The values in the following table are Young's modulus and Poisson's ratio for 12 crystals that contain cadmium, all computed with PET-OMAD-S in UPET 0.3.1.

| crystal | structure | Young's modulus (GPa) | Poisson's ratio |
|---|---|---|---|
| K4CdBi2 | R-3m | 13.39 | 0.294 |
| MgCdSe2 | P3m1 | 34.73 | 0.378 |
| Cd4TeSeS2 | Amm2 | 41.21 | 0.368 |
| Cd2TeS | Pmn2_1 | 42.07 | 0.354 |
| Cd4TeS3 | Cm | 42.36 | 0.367 |
| CdSnTeSe | R3m | 43.43 | 0.360 |
| Cd4Ge4As3P5 | Cm | 49.25 | 0.362 |
| ZnCdBi4S8 | I-4 | 52.07 | 0.330 |
| Cd2As3P | C2 | 53.88 | 0.290 |
| Cd2AsP3 | C2 | 63.18 | 0.280 |
| MgAl3InCdS8 | R3m | 82.04 | 0.328 |
| MgCdGe2O6 | Pmn2_1 | 266.13 | 0.278 |

Of all entries, MgCdSe2 shows the highest Poisson's ratio (0.378) and MgCdGe2O6 the lowest (0.278). Crystals with a higher Young's modulus tend to have a lower Poisson's ratio, though not in every case. The tendency does not hold for Cd4Ge4As3P5 and K4CdBi2. Although Cd4Ge4As3P5 has the higher Young's modulus, 49.25 GPa compared with 13.39 GPa, its Poisson's ratio of 0.362 is higher than the 0.294 of K4CdBi2. Among the 3 crystals that contain selenium, the mean Poisson's ratio is 0.369, compared with 0.320 for the remaining ones.